**Elastic constant C44 and transverse speed of sound for a set of crystals that contain tin**

The following table collects the calculated elastic constant C44 and transverse speed of sound of 15 crystals that contain tin. The calculations were carried out in UPET at the PET-OMat-S level.

| crystal | C44 (GPa) | transverse speed of sound (km/s) |
|---|---|---|
| CdSnSb2 (P3m1) | 11 | 1.5 |
| InAuSn (half-Heusler) | 15 | 1.3 |
| YMgAuSn (F-43m) | 17 | 1.4 |
| InPdSn (P3m1) | 17 | 1.6 |
| VGeSnC (P3m1) | 18 | 1.6 |
| CuAgSn2 (P-3m1) | 24 | 1.5 |
| Ga2SnTe (I-42d) | 24 | 1.9 |
| ThPtSn (half-Heusler) | 35 | 1.9 |
| ScHfSn (P4/nmm) | 35 | 2.0 |
| GeSn (zinc blende) | 36 | 2.3 |
| Hf2SiSnO8 (I-4m2) | 53 | 2.0 |
| Mn2ReSn (Heusler) | 65 | 1.8 |
| TaSiSn (P3_212) | 81 | 2.7 |
| Cr3Mo3Sn2 (R32) | 83 | 2.7 |
| GeSnC6 (P-42m) | 152 | 4.9 |

Crystals with a higher elastic constant C44 tend to have a higher transverse speed of sound as well. The tendency does not hold for Mn2ReSn and ScHfSn. With an elastic constant C44 of 65 GPa, Mn2ReSn exceeds ScHfSn (35 GPa), but the transverse speed of sound of Mn2ReSn, 1.8 km/s, is lower than that of ScHfSn, 2.0 km/s. The tendency is also violated by CuAgSn2 relative to InPdSn. With 24 GPa, the elastic constant C44 of CuAgSn2 is higher than the 17 GPa of InPdSn, whereas the transverse speed of sound of CuAgSn2 is lower, at 1.5 km/s against 1.6 km/s. Averaged over the 3 crystals that contain germanium, the transverse speed of sound is 2.9 km/s, compared with 1.9 km/s for the others.

Whether each of these crystals can be synthesized is not decided by such calculations, and some are known only as computed structures.